**Maximum zone-centre phonon frequency without LO shift, mean nearest-neighbour distance and minimum optical phonon frequency of crystals of space group P3m1**

For 6 crystals of space group P3m1, the maximum zone-centre phonon frequency without LO shift, mean nearest-neighbour distance and minimum optical phonon frequency given below were obtained from r2SCAN+D3(BJ) calculations performed with VASP.

```
crystal     max. phonon at Γ, no LO shift (cm⁻¹)  mean nearest-neighbour distance (Å)  min. optical phonon at Γ (cm⁻¹)
W2Mo2Se3S5                                 449.3                               2.4360                            17.94
Mg2AsCl                                    353.5                               2.5134                            79.30
HfSnSe2S2                                  334.1                               2.6005                            19.48
ZrPtSe2S2                                  328.4                               2.5212                            29.40
AlGaIn2Sb4                                 316.9                               2.7128                            28.07
GaIn3Se3S                                  280.2                               2.5688                            16.61
```

The mean nearest-neighbour distance ranges from 2.4360 Å for W2Mo2Se3S5 to 2.7128 Å for AlGaIn2Sb4. Crystals with a higher maximum zone-centre phonon frequency without LO shift tend to have a smaller mean nearest-neighbour distance. An exception is HfSnSe2S2: its maximum zone-centre phonon frequency without LO shift (334.1 cm⁻¹) is higher than that of ZrPtSe2S2 (328.4 cm⁻¹), yet its mean nearest-neighbour distance (2.6005 Å) is larger than that of ZrPtSe2S2 (2.5212 Å).